**A table of formation energy, maximum zone-centre phonon frequency without LO shift and bulk modulus for crystals that contain oxygen**

For 11 crystals that contain oxygen, formation energy, maximum zone-centre phonon frequency without LO shift and bulk modulus were computed with SevenNet at the SevenNet-l3i5 level and are collected below.

```
crystal             formation energy (eV/atom)  max. phonon at Γ, no LO shift (cm⁻¹)  bulk modulus (GPa)
Sr2NbGaO6 (P4/mmm)                       -2.61                                730.04                 153
Sc3AlO6 (R32)                            -3.35                                679.80                 181
La2AlBiO6 (R-3)                          -2.69                                580.00                 111
Cs3NbO8 (I-42m)                          -1.35                                928.02                  21
Rb3As5O9 (P31m)                          -1.44                                803.15                  14
TiSiO4 (Pnc2)                            -2.75                                818.59                 231
Rb6AlTlO6 (Cm)                           -1.50                                648.02                  32
Mg4ZrGeO8 (C2/m)                         -2.58                                681.30                 133
ScInO3 (R-3)                             -2.53                                591.08                 160
Rb3K3Au2O2 (P-4m2)                       -0.74                                254.77                  18
CdCu2SnO4 (P-3m1)                        -0.79                                710.45                  94
```

Formation energies range from -3.35 eV/atom for Sc3AlO6 to -0.74 eV/atom for Rb3K3Au2O2. Crystals with a higher formation energy tend to have a lower bulk modulus. An exception is ScInO3, whose formation energy of -2.53 eV/atom exceeds that of La2AlBiO6 (-2.69 eV/atom), yet whose bulk modulus (160 GPa) is higher than that of La2AlBiO6 (111 GPa). Among the 3 crystals that contain rubidium, the mean formation energy is -1.23 eV/atom. For all others it is -2.33 eV/atom.